Calculated net spin moments per atom of crystals that contain copper

For 10 crystals that contain copper I ran LDA calculations in Quantum ESPRESSO 7.5. The table shows the resulting net spin moments per atom. The structures were relaxed beforehand with PBE, not with the method used for these values. The mean atomic mass in the table is taken from the formula and is not a calculation result.

```
crystal      structure  mean atomic mass (u)  net moment per atom (μB)
Li6CuCl8         Fm-3m                  25.9                      0.07
Co2CuO4         spinel                  35.1                      0.13
Zn5CuO6             Cm                  40.5                      0.00
GaCuO2            Cmmm                  41.3                      0.00
Mn3Al6NiCu2       P2/m                  42.7                      0.50
Ti4Al4NiCu3         Pm                  45.7                      0.15
Al2Co2Cu        I4/mmm                  47.1                      0.47
Co2Cu            P-6m2                  60.5                      1.09
Mn3Zn4Cu         Im-3m                  61.2                      0.00
Cu3RhN           Pm-3m                  61.5                      0.00
```

I can't see any clear relation between the net spin moment per atom and the mean atomic mass in this table. Taking only the 3 crystals that contain cobalt, the average net spin moment per atom is 0.56 μB. The remaining crystals average 0.10 μB.